This entry gives mean nearest-neighbour distance and formation energy for 7 crystals of the Cu3Au type. The values come from SCAN calculations in VASP.

\begin{tabular}{lrr}
\hline
crystal & mean nearest-neighbour distance (Å) & formation energy (eV/atom) \\
\hline
Cs3Sr & 5.12 & 0.137 \\
Rb3Sr & 4.85 & 0.128 \\
K3Sr & 4.62 & 0.113 \\
HgBi3 & 3.47 & 0.227 \\
Rh3Ru & 2.67 & 0.047 \\
AlCu3 & 2.56 & -0.252 \\
Ni3Ge & 2.49 & -0.292 \\
\hline
\end{tabular}

The largest mean nearest-neighbour distance is that of Cs3Sr, at 5.12 Å. The smallest mean nearest-neighbour distance is that of Ni3Ge, at 2.49 Å. The formation energy follows the mean nearest-neighbour distance in most cases. A larger mean nearest-neighbour distance tends to mean a higher formation energy.

Compare Rb3Sr with HgBi3. Rb3Sr has the larger mean nearest-neighbour distance (4.85 Å against 3.47 Å), but its formation energy is lower (0.128 eV/atom against 0.227 eV/atom). The series K3Sr 4.62 Å, Rb3Sr 4.85 Å, Cs3Sr 5.12 Å replaces one element by the next one down its group. The mean nearest-neighbour distance increases every time.